# Table of band gaps: crystals that contain oxygen

Here we compare 8 crystals that contain oxygen by their band gaps. The values are not measured but calculated, with LAK in VASP. Before these calculations, the structures were relaxed with PBEsol. The column for mean atomic mass is included for comparison. It is fixed by the formula rather than obtained from the calculations.

| crystal | mean atomic mass (u) | band gap (eV) |
|---|---|---|
| WMoO6 (I4/mmm) | 47.0 | 0.64 |
| Ca2NiMoO6 (Fm-3m) | 33.1 | 1.47 |
| KSrHfBiO6 (P4/nmm) | 61.0 | 0.00 |
| SiGeO4 (F-43m) | 27.5 | 4.93 |
| HfTiRu2O8 (P2/m) | 46.4 | 0.00 |
| HfCrNO (R3m) | 65.1 | 0.00 |
| ScNbO4 (Pmn2_1) | 33.6 | 3.07 |
| MoO2 (rutile) | 42.6 | 0.00 |

The 3 crystals that contain hafnium have a mean band gap of 0.00 eV, the others one of 2.02 eV. As a rule, though not always, the crystals whose band gap is larger are those whose mean atomic mass is lower. An exception is WMoO6: its band gap is larger than that of MoO2 (0.64 eV against 0.00 eV), yet its mean atomic mass is higher (47.0 u against 42.6 u).